For 7 point defects in crystals that contain oxygen, the defect formation energy and maximum shift of a host atom are given in the following table. The values were obtained from calculations with PBE in VASP.

```
crystal	crystal structure	defect	defect formation energy (eV)	max. shift of a host atom (Å)
MgZnGe2O6	Pmc2_1	Mg-on-Zn antisite, cell of 40 atoms	-2.9	0.086
AlGa2InO6	R3	In-on-Ga antisite (site 2 of 2), cell of 40 atoms	1.2	0.137
Y2TaNbO8	P2	O vacancy (site 3 of 4), cell of 23 atoms	6.4	0.208
Zn5CdO6	P3m1	Zn vacancy (site 2 of 5), cell of 35 atoms	5.2	0.297
Li2NbSbO6	R3	Nb vacancy, cell of 39 atoms	17.0	0.428
WO3	P4/nmm	W interstitial, cell of 33 atoms	12.7	0.581
TaNbO5	Pm	Ta vacancy, cell of 27 atoms	16.8	0.588
```

The smallest maximum shift of a host atom in this set, 0.086 Å, belongs to the Mg-on-Zn antisite in MgZnGe2O6, and the largest maximum shift of a host atom, 0.588 Å, belongs to the Ta vacancy in TaNbO5. When the crystals are compared in pairs, the one with the larger maximum shift of a host atom usually also has the higher defect formation energy. Not all crystals follow the trend, as the Zn vacancy in Zn5CdO6 and the O vacancy in Y2TaNbO8 show. The maximum shift of a host atom is larger for the Zn vacancy in Zn5CdO6 (0.297 Å versus 0.208 Å), but the defect formation energy of the Zn vacancy in Zn5CdO6, 5.2 eV, is lower than that of the O vacancy in Y2TaNbO8, 6.4 eV. All defects considered here are neutral. Their energies refer to atoms exchanged with the pure elements.